**Calculated values: density and band gap of crystals of space group C2/m**

The table lists density and band gap for 13 crystals of space group C2/m. All values were calculated with r2SCAN in the unnamed plane-wave code.

```
crystal    density (g/cm³)  band gap (eV)
Sc2Si2O7             3.386           4.95
Ca2HfSnO6            6.192           4.84
In2Si2O7             5.010           3.63
In2Ge2O7             5.666           2.75
CdSn2O3              6.209           1.41
Y3Sc4N7              5.035           0.45
MoAs2                8.023           0.00
Cd5HgO6              8.965           0.00
WAs2                10.857           0.00
Zn2SeS               5.722           0.00
GaBSb2               6.843           0.00
Ag2Mo3              10.432           0.00
VAu4                16.376           0.00
```

The band gap and the density tend to run opposite. A larger band gap usually comes with a lower density. An exception is Ca2HfSnO6. It has a larger band gap than Y3Sc4N7 (4.84 eV and 0.45 eV), yet a higher density (6.192 g/cm³ and 5.035 g/cm³). Of these crystals, 6 contain oxygen. Their mean density is 5.905 g/cm³, against 9.041 g/cm³ for the others. At 16.376 g/cm³, the density of VAu4 is the highest here. The density of Sc2Si2O7, 3.386 g/cm³, is the lowest.